This table contains 6 crystals that contain antimony. Their minimum direct gaps were computed with PBEsol in GPAW 26.7.0 with local orbitals. The structures used had been relaxed beforehand with PBE. The column of mean atomic mass is taken from the formulae and does not depend on the calculations.

| crystal | structure | minimum direct gap (eV) | mean atomic mass (u) |
|---|---|---|---|
| NaLiNbSbS6 | R3 | 0.494 | 44 |
| Ga5SbP4 | Imm2 | 0.484 | 59 |
| Ta3SbS10 | Pm | 0.265 | 70 |
| Al2SbAs | P3m1 | 0.212 | 63 |
| Ta3SbO10 | Pm | 1.428 | 59 |
| BiSbTe3 | Cc | 0.444 | 143 |

With 1.428 eV, the minimum direct gap of Ta3SbO10 is the largest in the table. That of Al2SbAs, 0.212 eV, is the smallest. A larger minimum direct gap is in general accompanied by a lower mean atomic mass. One departure is seen for BiSbTe3, whose minimum direct gap of 0.444 eV is larger than the 0.212 eV of Al2SbAs, while its mean atomic mass of 143 u is higher than the 63 u of Al2SbAs.